### Summary of minimum direct gaps for crystals of space group R-3

The following table summarises minimum direct gaps for 11 crystals of space group R-3. The values were computed in VASP at the r2SCAN level. Prior to these calculations, the structures had been relaxed with PBEsol. The mean atomic mass follows directly from the formula of each crystal and is not a calculated result.

| crystal | minimum direct gap (eV) | mean atomic mass (u) |
|---|---|---|
| BaBiO3 | 1.05 | 78.86 |
| Ba2Hf7Se16 | 1.68 | 111.51 |
| In6MoO12 | 2.78 | 51.41 |
| Na2TaNbO6 | 2.79 | 41.58 |
| WTeO6 | 2.83 | 50.93 |
| HfWH2O6 | 2.96 | 46.03 |
| La2TeO6 | 4.73 | 55.71 |
| Ba2Zr2Hf3O12 | 4.98 | 62.35 |
| AlGaO3 | 5.00 | 28.94 |
| La2ScAlO6 | 5.05 | 44.58 |
| HfCdB2O6 | 5.20 | 40.85 |

A higher mean atomic mass mostly goes with a smaller minimum direct gap. One departure from this is found for Ba2Zr2Hf3O12 compared with Na2TaNbO6. The mean atomic mass is higher for Ba2Zr2Hf3O12 (62.35 u against 41.58 u), but the minimum direct gap is larger (4.98 eV against 2.79 eV).

The tendency is also broken by La2TeO6 and WTeO6: the mean atomic mass is higher for La2TeO6 (55.71 u) than for WTeO6 (50.93 u), yet the minimum direct gap of La2TeO6, 4.73 eV, is larger than the 2.83 eV found for WTeO6. The largest minimum direct gap in the table is found for HfCdB2O6 (5.20 eV), the smallest for BaBiO3 (1.05 eV). Among the 3 crystals that contain barium, the minimum direct gap averages 2.57 eV, against 3.92 eV among the others.